**Band gap, density and lattice parameter a of crystals of space group Fm-3m**

The unnamed code was used with r2SCAN+D3(BJ)-ATM to calculate band gap, density and lattice parameter a. The calculations cover 17 crystals of space group Fm-3m. The table below gives the results.

<table>
<tr><th>crystal</th><th>band gap (eV)</th><th>density (g/cm³)</th><th>a (Å)</th></tr>
<tr><td>K2NaAlF6</td><td>8.3</td><td>3.1</td><td>8.052</td></tr>
<tr><td>Cs2SiF6</td><td>8.2</td><td>3.9</td><td>8.835</td></tr>
<tr><td>Cs2SnF6</td><td>6.8</td><td>4.4</td><td>9.105</td></tr>
<tr><td>Sr2HfGeO6</td><td>5.4</td><td>7.1</td><td>7.883</td></tr>
<tr><td>Sr2HfSiO6</td><td>4.9</td><td>6.9</td><td>7.724</td></tr>
<tr><td>Sr2TaAlO6</td><td>4.2</td><td>6.8</td><td>7.771</td></tr>
<tr><td>Sr2NbInO6</td><td>4.2</td><td>5.9</td><td>8.158</td></tr>
<tr><td>Ba2TaAlO6</td><td>4.1</td><td>7.6</td><td>7.957</td></tr>
<tr><td>Ca2ScTaO6</td><td>3.7</td><td>5.2</td><td>7.988</td></tr>
<tr><td>Ba2ScTaO6</td><td>3.6</td><td>7.1</td><td>8.219</td></tr>
<tr><td>Sr2NbAlO6</td><td>3.5</td><td>5.5</td><td>7.771</td></tr>
<tr><td>Ba2TaBiO6</td><td>3.0</td><td>8.0</td><td>8.587</td></tr>
<tr><td>Cs2PtBr6</td><td>1.5</td><td>5.1</td><td>10.677</td></tr>
<tr><td>K2TaBiO6</td><td>1.2</td><td>7.0</td><td>8.126</td></tr>
<tr><td>AlAg7</td><td>0.0</td><td>9.7</td><td>8.127</td></tr>
<tr><td>AlPd7</td><td>0.0</td><td>11.0</td><td>7.756</td></tr>
<tr><td>AlCu7</td><td>0.0</td><td>8.4</td><td>7.196</td></tr>
</table>

The data show an inverse tendency. A higher density generally comes with a smaller band gap. The tendency does not hold for every pair. For Sr2HfGeO6, the density is higher than for Cs2PtBr6 (7.1 g/cm³ and 5.1 g/cm³), but the band gap is larger (5.4 eV and 1.5 eV). Another exception is Sr2HfSiO6 compared with Ca2ScTaO6. Sr2HfSiO6 has the higher density, at 6.9 g/cm³ against 5.2 g/cm³. Its band gap is nonetheless larger, at 4.9 eV against 3.7 eV. For Sr2HfSiO6 the density is 6.9 g/cm³, and for K2TaBiO6 it is 7.0 g/cm³. These are close. The band gap is 4.9 eV and 1.2 eV, which is a clear difference. Of the crystals in the table, 3 contain fluorine. Their mean band gap is 7.8 eV. For the rest the mean is 2.8 eV.